**Table of elastic constant C12, elastic constant C13 and volume per atom for crystals of space group R-3m**

Each row of the table corresponds to one of 20 crystals of space group R-3m and gives its elastic constant C12, elastic constant C13 and volume per atom. The values were calculated with PET-OMat-S using UPET.

```
crystal	C12 (GPa)	C13 (GPa)	volume per atom (Å³)
Si5GeN8	122.5	71.9	8.717
TaB2	85.5	182.5	9.844
Nb3V2N5	185.0	237.9	10.152
MnCoNi6	135.7	77.7	11.167
Co3Cu4	130.8	85.6	11.373
Ni6Pt	152.5	121.3	11.721
InFe2Co4Si	122.6	126.8	12.223
TaWN	226.0	230.2	12.828
FeCoPt2	119.4	100.3	13.823
CrFeRh4Ge2	176.3	127.9	13.953
HfVSi2	165.6	81.0	15.729
Fe6CuSn4	72.4	60.6	15.820
Cu6AsP3	89.7	72.2	15.994
NbAgP2	87.6	59.6	17.122
Ta4W3	197.6	158.4	17.806
Ru3Sn2	177.6	83.5	17.962
Ag6Au7	98.2	76.7	19.065
Al2In2CoAu	44.9	56.1	19.965
Zn3In2	36.3	30.6	21.431
Bi	21.1	15.8	36.677
```

The elastic constant C13 ranges from 15.8 GPa for Bi up to 237.9 GPa for Nb3V2N5. Across the table, crystals with a higher elastic constant C13 tend to have a higher elastic constant C12 as well, although the trend is not strict. An example that runs the other way is TaB2, whose elastic constant C13 of 182.5 GPa is higher than the 77.7 GPa of MnCoNi6, while its elastic constant C12, 85.5 GPa, is lower than the 135.7 GPa found for MnCoNi6. For the 3 crystals that contain tantalum, the mean elastic constant C13 comes to 190.4 GPa, against 87.4 GPa for the other entries.